# Computed volume per atom and density for a set of crystals of space group I-4 that contain selenium

Using UPET 0.3.1, we computed the volume per atom and density of 17 crystals of space group I-4 that contain selenium at the PET-OMAD-S level. The results are listed in the table.

```
crystal,volume per atom (Å³),density (g/cm³)
ZnCu2SiSe4,20.732,5.371
ZnCuAgSiSe4,22.107,5.453
MgCu2GeSe4,22.253,5.036
CdCu2GeSe4,22.677,5.748
ZnCu2PbSe4,23.298,6.375
Li2HgSiSe4,23.885,4.853
CdCu2SnSe4,23.973,5.837
AlGaAg2Se4,24.184,5.393
NaBeAgSnSe4,24.707,4.826
ZnAlInSe4,24.839,4.995
Ga2CdSe4,25.272,5.329
CaAl2Se4,25.319,3.841
In2CuAgSe4,25.649,5.802
TiHg2Se4,26.568,6.830
MoSnSe4,29.872,4.915
ZnSnPbSe4,30.101,5.573
HfSnSe4,30.533,5.557
```

Within this set, the volume per atom and the density show no clear relation to each other. Density is obtained as the mean atomic mass over the volume per atom, and when these are expressed in u and Å³, a factor of 1.6605 converts the ratio to g/cm³. Averaged over the 3 crystals that contain aluminium, the density is 4.743 g/cm³, against 5.536 g/cm³ for the others. Ga2CdSe4 and CaAl2Se4 have nearly the same volume per atom (25.272 Å³ and 25.319 Å³) but clearly different values of the density (5.329 g/cm³ and 3.841 g/cm³). The density ranges from 3.841 g/cm³ for CaAl2Se4 to 6.830 g/cm³ for TiHg2Se4.